Using BLYP+D3(BJ) as implemented in SIESTA, the elastic constant C11, transverse speed of sound and elastic constant C12 were calculated for 7 crystals of two elements. The results are shown below.

| crystal | C11 (GPa) | transverse speed of sound (km/s) | C12 (GPa) |
|---|---|---|---|
| Mg2Si (antifluorite) | 136.1 | 5.09 | 29.16 |
| Mg3As2 (P-3m1) | 116.5 | 2.97 | 56.72 |
| Mg3Sb2 (P-3m1) | 85.4 | 2.37 | 43.53 |
| Mg3Bi2 (P-3m1) | 70.9 | 1.82 | 38.66 |
| Sr2Si (antifluorite) | 68.3 | 2.31 | 12.18 |
| HgTe (P3_221) | 63.0 | 1.61 | 12.67 |
| Ba2Si (antifluorite) | 54.6 | 1.52 | 10.34 |

If we order the crystals by transverse speed of sound, the elastic constant C11 mostly increases along the list as well. A case that runs against it is Sr2Si, whose transverse speed of sound of 2.31 km/s exceeds the 1.82 km/s of Mg3Bi2, while its elastic constant C11 of 68.3 GPa is lower than the value for Mg3Bi2, 70.9 GPa.